### The density and mean nearest-neighbour distance of crystals of space group Ama2 that contain oxygen

This table brings together 8 crystals of space group Ama2 that contain oxygen and their density and mean nearest-neighbour distance. The numbers come from SevenNet-0+D3(BJ) calculations run in SevenNet. Unlike the other columns, the mean atomic mass needs no calculation: it comes straight from the formula. Not all of these crystals are known to be makeable. Calculations like these cannot show that, and some of the crystals exist only on paper.

| crystal | mean atomic mass (u) | density (g/cm³) | mean nearest-neighbour distance (Å) |
|---|---|---|---|
| BaMgTe2O7 | 48.08 | 5.57 | 2.0079 |
| BaMgS2O7 | 30.70 | 4.05 | 1.7240 |
| Al2SnO4 | 33.81 | 3.97 | 1.8188 |
| MoO3 | 35.99 | 3.83 | 1.7751 |
| La2YNbO7 | 51.97 | 6.04 | 2.1335 |
| BaMgSe2O7 | 39.23 | 4.88 | 1.8620 |
| Al2PbO4 | 46.45 | 5.39 | 1.8451 |
| CrO3 | 25.00 | 2.98 | 1.6360 |

Of all the crystals in the table, La2YNbO7 has the largest mean nearest-neighbour distance at 2.1335 Å, while CrO3 has the smallest mean nearest-neighbour distance at 1.6360 Å. As a rule of thumb, the mean nearest-neighbour distance tends to be larger where the mean atomic mass is higher. There are exceptions. Not all crystals follow this pattern. The mean atomic mass is higher for MoO3 (35.99 u) than for Al2SnO4 (33.81 u), whereas the mean nearest-neighbour distance of MoO3 (1.7751 Å) is smaller than that of Al2SnO4 (1.8188 Å). The series BaMgS2O7 1.7240 Å, BaMgSe2O7 1.8620 Å, BaMgTe2O7 2.0079 Å changes only one element, each time to the next one down the group, and the mean nearest-neighbour distance goes up every time.